Calculations with PBEsol in GPAW yield the surface energy and minimum direct gap of the 8 films that contain nitrogen in the table.

\begin{tabular}{lrrrr}
\hline
crystal & crystal structure & film & surface energy (J/m²) & minimum direct gap (eV) \\
\hline
InAlN2(010) & Pna2\_1 & 10.0 Å & 1.884 & 1.285 \\
B3PN2(11-20) & P3m1 & 6.9 Å & 0.725 & 0.578 \\
ZnGeN2(11-20) & P3m1 & 6.4 Å & 1.281 & 0.531 \\
BC2N(110) & P222\_1 & 10.2 Å & 3.403 & 0.281 \\
B4PN3(11-20) & P3m1 & 5.4 Å & -0.170 & 1.028 \\
Si2N2O(010) & Cmc2\_1 & 8.3 Å & 2.159 & 3.120 \\
BN(110) & zinc blende & 12.7 Å & 3.163 & 2.956 \\
LuCuIN(11-20) & P3m1 & 3.7 Å & 0.643 & 1.754 \\
\hline
\end{tabular}

In the table, the largest minimum direct gap belongs to Si2N2O(010) (3.120 eV) and the smallest minimum direct gap to BC2N(110) (0.281 eV). No clear relation between minimum direct gap and surface energy emerges from the table.